Calculated density of states near the Fermi level, density and volume per atom for crystals that contain tin

VASP was used with PBEsol to calculate density of states near the Fermi level, density and volume per atom. The calculations cover 13 crystals that contain tin. The table below gives the results. Mean atomic masses are taken from the chemical formulas. They are not outputs of the calculations.

| crystal | mean atomic mass (u) | DOS within 0.2 eV of the Fermi level (states/eV per atom) | density (g/cm³) | volume per atom (Å³) |
|---|---|---|---|---|
| PdPtSn2 (Pmn2_1) | 134.7 | 0.25 | 11.70 | 19.12 |
| Zn3Pt3Sn2 (R3m) | 127.3 | 0.30 | 11.24 | 18.82 |
| Yb3SnO (Pm-3m) | 130.8 | 0.05 | 10.74 | 20.22 |
| Fe3Mo3Sn2 (R-3m) | 86.6 | 0.81 | 9.84 | 14.61 |
| InCuAgSn (Pm) | 101.2 | 0.35 | 8.60 | 19.54 |
| ScHfSn (P4/nmm) | 114.1 | 0.69 | 8.38 | 22.60 |
| AlCu2Sn3 (Fmm2) | 85.0 | 0.37 | 7.49 | 18.85 |
| CoSnO3 (R-3) | 45.1 | 0.75 | 6.68 | 11.22 |
| TiCuSn2O6 (R3) | 44.5 | 0.40 | 6.20 | 11.91 |
| ZnSnS2 (P4/mmm) | 62.1 | 0.22 | 5.20 | 19.80 |
| Mg3SnTe2Se2 (Pmmm) | 75.6 | 0.07 | 5.07 | 24.78 |
| Si4GeSn2C (Cm) | 54.3 | 0.12 | 4.37 | 20.65 |
| Na6HgSn2 (C2/m) | 64.0 | 0.17 | 3.76 | 28.23 |

Sorting by density of states near the Fermi level gives a rough picture of the volume per atom. Crystals with a higher density of states near the Fermi level mostly have a smaller volume per atom. ScHfSn and PdPtSn2 are an example of an exception. Although the density of states near the Fermi level of ScHfSn is higher, at 0.69 states/eV per atom against 0.25 states/eV per atom, its volume per atom is larger, at 22.60 Å³ against 19.12 Å³. Another exception is Na6HgSn2 compared with Yb3SnO. Na6HgSn2 has the higher density of states near the Fermi level, at 0.17 states/eV per atom against 0.05 states/eV per atom. Its volume per atom is nonetheless larger, at 28.23 Å³ against 20.22 Å³.